Band gap and volume per atom in a set of crystals that contain oxygen

For this report, the band gap and volume per atom of 16 crystals that contain oxygen were calculated with r2SCAN using VASP, and the results are collected in the following table. It should be said that the mean atomic mass does not come from the calculations but simply from the formula of each crystal.

```
crystal                    mean atomic mass (u)  band gap (eV)  volume per atom (Å³)
Sr2ZrTiO6 (P4mm)                           41.0          2.989                  13.2
Li8SiSnO8 (Amm2)                           18.4          4.088                   9.7
CdHg3O4 (Pm-3m)                            97.3          0.000                  14.2
Ti3SnPb2O9 (P4/mmm)                        54.7          1.595                  12.2
SrHfTiPbO6 (F-43m)                         61.7          3.038                  13.0
TiO2 (P6_3/mmc)                            26.6          3.776                  24.3
KCO2 (C2/m)                                20.8          3.857                  15.1
Al3GaO6 (R3)                               24.7          5.739                   8.8
Ba2ScGaO4F2 (I4/mmm)                       49.1          4.074                  13.7
Lu2TaNbO8 (I-4m2)                          62.6          4.712                  14.1
Sr2Ti2P2OF2 (I4/mmm)                       43.0          0.000                  17.1
Li8TeO3 (Pm-3m)                            19.3          2.267                  11.6
GeSnO3 (cubic perovskite)                  47.9          2.076                  12.9
Sr2CrPbO6 (Fm-3m)                          53.0          0.000                  13.1
AlRuBi2O6 (R-3)                            64.2          0.000                  11.7
HfTiO4 (Pmmn)                              48.4          2.701                  10.4
```

The volume per atom ranges from 8.8 Å³ for Al3GaO6, which has the smallest volume per atom, up to 24.3 Å³ for TiO2, which has the largest volume per atom. In this table, the volume per atom and the mean atomic mass do not seem to be related in any clear way. Although the volume per atom of Li8TeO3 (11.6 Å³) is almost equal to that of AlRuBi2O6 (11.7 Å³), the two crystals differ clearly in mean atomic mass, with 19.3 u and 64.2 u. These calculations cannot tell whether every one of these crystals can be produced, and some of them are known only as hypothetical structures.